Below are the surface energy, band gap, electron affinity and ionisation energy of 13 films that contain arsenic. The values come from PBE calculations done in Quantum ESPRESSO, not from measurement.

| crystal | crystal structure | film | surface energy (J/m²) | band gap (eV) | electron affinity (eV) | ionisation energy (eV) |
|---|---|---|---|---|---|---|
| Al2AsP(11-20) | P3m1 | 7.9 Å | 0.7 | 1.8 | 3.826 | 5.653 |
| Al4GaAs2P3(100) | Imm2 | 7.9 Å | 0.8 | 1.3 | 4.170 | 5.515 |
| B4AsPN2(11-20) | R3m | 5.9 Å | -0.7 | 0.9 | 4.155 | 5.006 |
| Al2GaIn2As5(11-20) | R3m | 6.3 Å | 0.6 | 0.5 | 4.653 | 5.120 |
| GaCuAsCl(010) | Cc | 7.9 Å | 0.2 | 1.2 | 3.739 | 4.892 |
| Al3GaSb3As(11-20) | R3m | 10.8 Å | 0.5 | 0.6 | 4.232 | 4.824 |
| In5As4P(11-20) | R3m | 4.3 Å | 0.4 | 1.6 | 3.591 | 5.155 |
| Ga4CdAs4Se(11-20) | R3m | 6.2 Å | 0.5 | 0.6 | 4.514 | 5.124 |
| GaInAsN(11-20) | R3m | 5.6 Å | 0.1 | 0.2 | 4.528 | 4.693 |
| Al3Ga2Sb4As(11-20) | R3m | 8.7 Å | 0.5 | 0.8 | 4.024 | 4.808 |
| AlGa2As3(11-20) | P3m1 | 4.1 Å | 0.5 | 1.7 | 3.633 | 5.353 |
| Ga3As2N(100) | Imm2 | 5.7 Å | 0.6 | 0.7 | 4.396 | 5.140 |
| HgGeAsN(11-20) | P3m1 | 7.7 Å | 0.3 | 0.9 | 4.245 | 5.182 |

As a rule, the band gap tends to be smaller where the electron affinity is larger. Compare Al2AsP(11-20) and In5As4P(11-20): Al2AsP(11-20) has a larger electron affinity, 3.826 eV against 3.591 eV, and still its band gap of 1.8 eV is larger than the 1.6 eV of In5As4P(11-20).